Volumes per atom for crystals that contain indium

The table lists volumes per atom for 12 crystals that contain indium, calculated with PW91 in GPAW 26.7.0. Mean atomic mass: from the formula, not from the calculations.

\begin{tabular}{lrrr}
\hline
crystal & structure & mean atomic mass (u) & volume per atom (Å³) \\
\hline
ScAlIn2O6 & P4/mmm & 39.76 & 11.706 \\
InW & CsCl type & 149.33 & 18.182 \\
TaIn & CsCl type & 147.88 & 19.596 \\
AlIn & R-3m & 70.90 & 22.253 \\
GaInP2 & P3m1 & 61.62 & 23.726 \\
Ga5InSb3P3 & Pm & 76.80 & 26.127 \\
In2AsP & R3m & 83.88 & 27.812 \\
In2AsP & P3m1 & 83.88 & 27.812 \\
In4As3P & P-43m & 89.38 & 28.582 \\
InTe & CsCl type & 121.21 & 29.054 \\
Al2InSb2As & I-4m2 & 81.20 & 29.431 \\
In2SbAs & P-4m2 & 106.58 & 32.572 \\
\hline
\end{tabular}

No clear connection between volume per atom and mean atomic mass is apparent here. The mean volume per atom is 29.242 Å³ among the 5 crystals that contain arsenic and 21.521 Å³ among the others.

Densities from PW91 are usually slightly low, because its volumes are slightly larger than measured.